Computed Fermi velocities across crystals of space group P4/mmm

For 12 crystals of space group P4/mmm I computed the Fermi velocities with PBEsol in FLEUR, and the results are collected in the table below. The geometries used here come from an earlier relaxation with r2SCAN. The mean atomic mass is included for reference and follows from the formula, not from any calculation.

```
crystal,mean Fermi velocity (×10⁵ m/s),mean atomic mass (u)
AlAgRe2,4.1,127
NbCo2Ni,2.4,67
TiAlPt2,3.5,116
Al2CuRh,7.1,55
ZrAl,4.8,59
Ga2TeS,8.9,75
AlGaCo2,2.4,54
Al2TeS,8.4,53
Al2NiRh,4.6,54
InSnTe2,5.9,122
LiCdH2,8.8,30
In2TeS,8.7,97
```

Along Al2TeS 8.4 ×10⁵ m/s, Ga2TeS 8.9 ×10⁵ m/s, In2TeS 8.7 ×10⁵ m/s, where a single element is replaced by the next one down its group, the Fermi velocity goes up and down. Comparing the mean atomic mass with the Fermi velocity row by row, no consistent pattern shows up. The 3 crystals that contain sulfur have a mean Fermi velocity of 8.7 ×10⁵ m/s, against 4.8 ×10⁵ m/s for the rest. Al2TeS and Al2NiRh have nearly the same mean atomic mass (53 u and 54 u), yet their Fermi velocity differs clearly, at 8.4 ×10⁵ m/s and 4.6 ×10⁵ m/s.